For 11 crystals of four elements, I computed the mean nearest-neighbour distance and density with UPET at the PET-OMAD-S level, and the results are collected in the following table.

| crystal | structure | mean nearest-neighbour distance (Å) | density (g/cm³) |
|---|---|---|---|
| Sc2InBN4 | R-3m | 2.1299 | 5.6 |
| Hf2TaNbC4 | P4mm | 2.2300 | 12.2 |
| Y3Ga3In2N8 | Cm | 2.1857 | 6.9 |
| KGaCuAs2 | P-4m2 | 2.6369 | 4.3 |
| CsRbSnBr6 | F-43m | 2.8805 | 4.4 |
| Zn4SbBr2N | I-4m2 | 2.3558 | 6.1 |
| Si3Ge2Sn2C3 | R3m | 2.0865 | 5.0 |
| Al2Ga4AsP5 | Pmm2 | 2.3691 | 3.8 |
| Hf4Mo2CN5 | P-3m1 | 2.1849 | 12.5 |
| Al3GaSb3P | Amm2 | 2.5245 | 4.3 |
| Al2GaBN4 | P3m1 | 1.7719 | 4.1 |

In this table, the density and the mean nearest-neighbour distance show no clear relation to each other. The density is highest for Hf4Mo2CN5 and lowest for Al2Ga4AsP5, with values of 12.5 g/cm³ and 3.8 g/cm³. Taking the 3 crystals that contain carbon as a group, I obtain a mean density of 9.9 g/cm³, against 4.9 g/cm³ for all other entries.